Calculated minimum direct gaps of crystals of three elements

Ran 6 crystals of three elements in FLEUR with WC+SOC. The table lists the resulting minimum direct gaps. Geometry came from an earlier relaxation with PBEsol, not with the method used here. Not computed: mean atomic mass. It is fixed by the formula.

| crystal | mean atomic mass (u) | minimum direct gap (eV) |
|---|---|---|
| NaLiCl2 (P4/mmm) | 25 | 5.408 |
| TiGeO3 (cubic perovskite) | 34 | 2.083 |
| NaLiBr2 (P4/mmm) | 47 | 4.184 |
| AlIn2N3 (P-3m1) | 50 | 1.169 |
| BaMg2As2 (P-3m1) | 67 | 1.368 |
| BaMg2Sb2 (P-3m1) | 86 | 1.338 |

Minimum direct gap and mean atomic mass tend to move in opposite directions here. There are exceptions. NaLiBr2 and TiGeO3 go against this. Minimum direct gap: 4.184 eV for NaLiBr2, 2.083 eV for TiGeO3. Mean atomic mass: 47 u for NaLiBr2, 34 u for TiGeO3. So NaLiBr2 has the larger minimum direct gap but the higher mean atomic mass. For minimum direct gap, NaLiCl2 is at the top with 5.408 eV and AlIn2N3 at the bottom with 1.169 eV.